Crystals of space group I4/mmm: elastic constant C13, transverse speed of sound and elastic constant C33

In this table, 9 crystals of space group I4/mmm appear with their elastic constant C13, transverse speed of sound and elastic constant C33. None of the numbers were measured. All were calculated with rigid-ion Morse in LAMMPS.

\begin{tabular}{lrrr}
\hline
crystal & C13 (GPa) & transverse speed of sound (km/s) & C33 (GPa) \\
\hline
Mg4ZnO5 & 108 & 4.9 & 300.7 \\
CaZn2O3 & 81 & 3.0 & 278.2 \\
Ca4ZnO5 & 54 & 4.2 & 273.6 \\
Ba3Zr2O7 & 55 & 3.3 & 232.2 \\
Sr2SiO4 & 116 & 3.3 & 210.8 \\
Ba3Sn2O7 & 69 & 2.9 & 204.5 \\
Sr3Al2O6 & 64 & 2.7 & 202.2 \\
Ba2ZrO4 & 46 & 3.0 & 193.6 \\
Ba2SnO4 & 56 & 2.7 & 181.9 \\
\hline
\end{tabular}

Averaged over the 3 crystals that contain zinc, the transverse speed of sound is 4.0 km/s, against 3.0 km/s for the rest. As a tendency, transverse speed of sound and elastic constant C33 rise together. Entries with a higher transverse speed of sound generally show a higher elastic constant C33. One exception is Ba3Zr2O7: its transverse speed of sound is higher than that of CaZn2O3 (3.3 km/s against 3.0 km/s), yet its elastic constant C33 is lower, at 232.2 GPa against 278.2 GPa.